Quantum ESPRESSO was used with WC to calculate the lattice parameter c and mean nearest-neighbour distance of the 15 crystals of the NiAs type tabulated below. Mean atomic mass depends only on the formula, so it is listed as given rather than computed.

| crystal | mean atomic mass (u) | c (Å) | mean nearest-neighbour distance (Å) |
|---|---|---|---|
| PtBi | 202.03 | 5.5002 | 2.814 |
| PtPb | 201.14 | 5.4896 | 2.791 |
| IrPb | 199.71 | 5.6132 | 2.770 |
| PbTe | 167.40 | 7.8567 | 3.243 |
| AuSn | 157.84 | 5.5503 | 2.819 |
| PtSn | 156.90 | 5.4550 | 2.740 |
| PbSe | 143.09 | 7.4865 | 3.068 |
| NbTe | 110.25 | 5.2683 | 2.771 |
| PtB | 102.95 | 3.6608 | 2.079 |
| LiAu | 101.95 | 5.3598 | 2.647 |
| NiSb | 90.23 | 5.0794 | 2.569 |
| RhB | 56.86 | 4.0988 | 2.122 |
| MgSe | 51.64 | 6.4061 | 2.733 |
| CoSi | 43.51 | 4.9716 | 2.300 |
| BAs | 42.87 | 5.4749 | 2.310 |

The largest lattice parameter c in the table belongs to PbTe (7.8567 Å), and the smallest to PtB (3.6608 Å). There is a broad tendency for a larger mean nearest-neighbour distance to go with a larger lattice parameter c. The trend does not hold for PtPb and MgSe. Although PtPb has the larger mean nearest-neighbour distance of the two (2.791 Å versus 2.733 Å), its lattice parameter c of 5.4896 Å is smaller than that of MgSe (6.4061 Å). The same holds for NbTe compared with BAs: although the mean nearest-neighbour distance of NbTe (2.771 Å) is larger than that of BAs (2.310 Å), the lattice parameter c of NbTe is smaller, at 5.2683 Å against 5.4749 Å. Splitting the table, the 4 crystals that contain lead average 6.6115 Å in lattice parameter c, and the remainder 5.1659 Å.